Computed heat capacity at 300 K and minimum direct gap for a set of crystals of three elements

This table contains 17 crystals of three elements. Their heat capacity at 300 K and minimum direct gap were not taken from experiment but calculated with PBEsol in Quantum ESPRESSO 7.5.

| crystal | structure | isobaric heat capacity at 300 K (J/(K·mol of atoms)) | minimum direct gap (eV) |
|---|---|---|---|
| B4AsN3 | P-43m | 12.72 | 0.4 |
| Ba2SbCl | R-3m | 25.62 | 0.9 |
| ZrNiSn | half-Heusler | 23.65 | 0.9 |
| AlBP2 | P3m1 | 18.65 | 1.2 |
| Rb3VO8 | I-42m | 21.00 | 1.3 |
| AlPSe4 | I-4 | 22.68 | 1.5 |
| Sr2BrN | R-3m | 23.91 | 1.9 |
| Ba5Se4S | Immm | 24.81 | 1.9 |
| CuPN2 | I-42d | 16.25 | 2.0 |
| Al2HgS4 | I-4 | 21.75 | 2.1 |
| LiMgN | half-Heusler | 18.48 | 2.5 |
| KYSe2 | R-3m | 24.59 | 2.6 |
| Hf3SiO8 | Immm | 18.51 | 2.8 |
| ZrCdO3 | R-3 | 20.42 | 3.3 |
| ZrCO4 | I4_1/amd | 15.08 | 4.5 |
| BaSrCl4 | P4/mmm | 24.97 | 5.1 |
| AlHO2 | Pmn2_1 | 12.88 | 6.0 |

No clear relation between the heat capacity at 300 K and the minimum direct gap is seen in this table. Of the crystals listed, 3 contain barium. Their mean heat capacity at 300 K is 25.13 J/(K·mol of atoms), against 19.33 J/(K·mol of atoms) for the remaining entries.